### Calculated electron–phonon coupling constant, density, c-axis phonon-limited resistivity at 300 K and basal-plane product of resistivity and mean free path of crystals of space group I4/mmm

The following table gives calculated values of electron–phonon coupling constant, density, c-axis phonon-limited resistivity at 300 K and basal-plane product of resistivity and mean free path for 6 crystals of space group I4/mmm. All values were obtained with PBEsol in the unnamed code.

\begin{tabular}{lrrrr}
\hline
crystal & electron–phonon coupling λ & density (g/cm³) & c-axis phonon-limited resistivity at 300 K (μΩ cm) & basal-plane product of resistivity and mean free path (×10⁻¹⁶ Ω m²) \\
\hline
V2Ga & 0.4 & 7.060 & 101.72 & 7.4 \\
Cu3Si & 0.2 & 7.896 & 7.20 & 8.8 \\
Cu3Ge & 0.3 & 8.941 & 9.70 & 8.6 \\
Cu3Sn & 0.3 & 9.318 & 6.19 & 8.9 \\
LaIr2Si2 & 0.4 & 11.168 & 13.15 & 22.4 \\
Pt3W & 0.4 & 21.302 & 24.97 & 7.9 \\
\hline
\end{tabular}

Crystals with a higher c-axis phonon-limited resistivity at 300 K tend, on the whole, to have a smaller basal-plane product of resistivity and mean free path. LaIr2Si2 departs from this tendency. Its c-axis phonon-limited resistivity at 300 K is higher than that of Cu3Si (13.15 μΩ cm against 7.20 μΩ cm), yet its basal-plane product of resistivity and mean free path is larger (22.4 ×10⁻¹⁶ Ω m² against 8.8 ×10⁻¹⁶ Ω m²). In the series Cu3Si 8.8 ×10⁻¹⁶ Ω m², Cu3Ge 8.6 ×10⁻¹⁶ Ω m², Cu3Sn 8.9 ×10⁻¹⁶ Ω m², a single element is replaced by the next one down its group, but the basal-plane product of resistivity and mean free path neither rises nor falls consistently. Within this set, the largest basal-plane product of resistivity and mean free path belongs to LaIr2Si2 (22.4 ×10⁻¹⁶ Ω m²), while the smallest basal-plane product of resistivity and mean free path is found for V2Ga (7.4 ×10⁻¹⁶ Ω m²).